The values of density of states near the Fermi level and net spin moment per atom shown here for 8 films that contain cobalt were obtained from calculations with r2SCAN, run in VASP. The crystal structures used here had been relaxed beforehand with LDA.

```
crystal,crystal structure,film,DOS within 0.2 eV of the Fermi level (states/eV per atom),net moment per atom (μB)
CoRh(100),Pmmn,5.2 Å,1.0,1.61
FeCoNi(100),C2/m,17.8 Å,0.8,1.69
Co4Cu(001),Immm,12.2 Å,0.8,1.44
MnCoSi(010),Pnma,5.3 Å,0.6,1.47
Fe2CoNi2Pt(100),–,"12 Å, Pt at the surface",0.7,1.49
FeCoNiPt(110),P4mm,7.3 Å,0.8,1.53
CoPd(10-10),P-3m1,4.5 Å,0.9,1.17
Fe2CoNi(110),P4/mmm,6.0 Å,0.6,2.12
```

Among these crystals, Fe2CoNi(110) has the largest net spin moment per atom, 2.12 μB, and CoPd(10-10) has the smallest, 1.17 μB. Knowing the density of states near the Fermi level of a crystal in this set says little about its net spin moment per atom. The mean net spin moment per atom is 1.71 μB for the 4 crystals that contain nickel and 1.42 μB for all other entries.